### Computed values of elastic constant C11, mean nearest-neighbour distance, maximum zone-centre phonon frequency without LO shift and elastic constant C44 for crystals of space group P4mm

Calculations with EAM in LAMMPS 22 Jul 2025 give the elastic constant C11, mean nearest-neighbour distance, maximum zone-centre phonon frequency without LO shift and elastic constant C44 listed below for 14 crystals of space group P4mm.

| crystal | C11 (GPa) | mean nearest-neighbour distance (Å) | max. phonon at Γ, no LO shift (cm⁻¹) | C44 (GPa) |
|---|---|---|---|---|
| TiCoNiCu | 125.71 | 2.5316 | 269 | 84.9 |
| Ni3Au5 | 193.38 | 2.6346 | 229 | 58.3 |
| CoNi2Pt | 284.01 | 2.4947 | 295 | 98.2 |
| CoCu2Ag3 | 160.02 | 2.6292 | 241 | 60.7 |
| Cu3Ag3Au2 | 156.82 | 2.6944 | 201 | 57.5 |
| Fe5Co6NiPt2 | 245.21 | 2.4426 | 294 | 126.0 |
| TiTaMo2 | 292.92 | 2.7679 | 258 | 100.2 |
| Fe2Co3Pd3 | 237.72 | 2.5259 | 280 | 95.4 |
| Co2PdPt | 315.91 | 2.6181 | 254 | 97.1 |
| Fe2Co3Ni3 | 193.33 | 2.5074 | 310 | 107.3 |
| Fe2Co3Pt3 | 288.85 | 2.5001 | 284 | 99.2 |
| CoNi2Cu | 290.04 | 2.4889 | 312 | 109.8 |
| Fe2Pd3Pt3 | 291.07 | 2.6787 | 224 | 95.7 |
| Co3Au5 | 235.32 | 2.6310 | 244 | 62.0 |

On the whole, a higher maximum zone-centre phonon frequency without LO shift goes together with a smaller mean nearest-neighbour distance in this table. An exception is found in TiTaMo2 and Ni3Au5: although the maximum zone-centre phonon frequency without LO shift of TiTaMo2 is higher (258 cm⁻¹ against 229 cm⁻¹), its mean nearest-neighbour distance is larger than that of Ni3Au5 (2.7679 Å against 2.6346 Å). Of all crystals listed, CoNi2Cu has the highest maximum zone-centre phonon frequency without LO shift (312 cm⁻¹), while Cu3Ag3Au2 has the lowest (201 cm⁻¹).